### Worked example on point defects in crystals that contain chlorine: maximum atomic spin moment and maximum gap near the Fermi level

For this exercise, the maximum atomic spin moment and maximum gap near the Fermi level of 17 point defects in crystals that contain chlorine were calculated with PBEsol, using GPAW 26.7.0, and collected in the table below. The structures used here had first been relaxed with a different method, PBE.

| crystal | crystal structure | defect | max. spin moment of an atom (μB) | max. gap near the Fermi level (eV) |
|---|---|---|---|---|
| RbClO3 | R3m | 25% Sr | 0.08 | 3.934 |
| BaClF | P4/nmm | S-doped, cell of 24 atoms | 0.43 | 3.860 |
| CaClF | Pmmn | 12.5% Se, +1.2% biaxial strain in the (100) plane | 0.34 | 3.788 |
| K2NaCl3 | P-3m1 | Pb-doped, cell of 24 atoms | 0.19 | 3.412 |
| Na2HCl | C2/m | Se-doped, +0.5% biaxial strain in the (10-10) plane, cell of 36 atoms | 0.33 | 3.223 |
| Li2BrCl | P4/mmm | Pb-doped, cell of 32 atoms | 0.21 | 3.048 |
| LiYNCl | R3m | H interstitial, cell of 29 atoms | 0.10 | 2.962 |
| Na4Br3Cl | Pm-3m | 16.7% Te | 0.35 | 2.562 |
| ScAlCl6 | R-3 | Hg-doped, cell of 32 atoms | 0.07 | 2.471 |
| MgCl2 | P4_2/mnm | Te-doped, −1% biaxial strain in the (001) plane, cell of 24 atoms | 0.37 | 2.367 |
| Cs2HfCl6 | Fm-3m | Te-doped, cell of 36 atoms | 0.35 | 2.326 |
| Rb2CaSnCl6 | R3 | Sr-doped, cell of 30 atoms | 0.26 | 1.988 |
| PbICl | Pnma | Te-doped, cell of 24 atoms | 0.26 | 1.953 |
| TlCl | rock salt | Te-doped, cell of 32 atoms | 0.24 | 1.671 |
| TiZnCl2O2 | – | S-doped, sheet, cell of 24 atoms | 0.44 | 1.397 |
| KAuCl4 | P2_1/c | Pt-doped, cell of 24 atoms | 0.47 | 1.017 |
| Sr2NCl | R-3m | In-doped, cell of 28 atoms | 0.13 | 0.721 |

At one end of the range stood RbClO3 with 25% Sr, with a maximum gap near the Fermi level of 3.934 eV, the largest maximum gap near the Fermi level in the table. At the other end stood In-doped Sr2NCl, with 0.721 eV. The maximum gap near the Fermi level did not follow the maximum atomic spin moment in any clear way here.